Computed Fermi velocity and density of states near the Fermi level for crystals that contain carbon

In VASP, with r2SCAN+rVV10, the Fermi velocity and density of states near the Fermi level were calculated for 12 crystals that contain carbon, and the table reports the results. The crystal structures had been relaxed with PBE before these calculations. The mean atomic mass is not a calculated result but follows from the formula.

\begin{tabular}{lrrrr}
\hline
crystal & structure & mean atomic mass (u) & mean Fermi velocity (×10⁵ m/s) & DOS within 0.2 eV of the Fermi level (states/eV per atom) \\
\hline
Si2SnC & Pmm2 & 47 & 8.788 & 0.242 \\
SnGeSiC & Pmm2 & 58 & 8.468 & 0.269 \\
TiNbC2 & R-3m & 41 & 6.507 & 0.301 \\
GeSnPbC & Pmm2 & 103 & 6.675 & 0.318 \\
Hf2SiC & R-3m & 99 & 6.209 & 0.343 \\
VWPC & R3m & 69 & 3.621 & 0.495 \\
TaGeSnC & Pmm2 & 96 & 5.032 & 0.508 \\
Nb2CN & Imm2 & 53 & 3.477 & 0.508 \\
TiGeSnC & Pmm2 & 63 & 4.006 & 0.554 \\
VWAsC & R3m & 80 & 3.189 & 0.561 \\
HfTaSiC & R3m & 100 & 4.544 & 0.565 \\
TaC & WC type & 96 & 3.767 & 0.803 \\
\hline
\end{tabular}

At 0.803 states/eV per atom, the density of states near the Fermi level of TaC is the highest in the set. That of Si2SnC, 0.242 states/eV per atom, is the lowest. The density of states near the Fermi level and the Fermi velocity tend to move in opposite directions: crystals with a higher density of states near the Fermi level mostly show a lower Fermi velocity. The tendency does not hold for HfTaSiC and Nb2CN. Of the two, HfTaSiC has the higher density of states near the Fermi level (0.565 states/eV per atom against 0.508 states/eV per atom), while its Fermi velocity is higher: 4.544 ×10⁵ m/s against 3.477 ×10⁵ m/s. The 3 crystals that contain tantalum have a mean density of states near the Fermi level of 0.625 states/eV per atom, the others one of 0.399 states/eV per atom.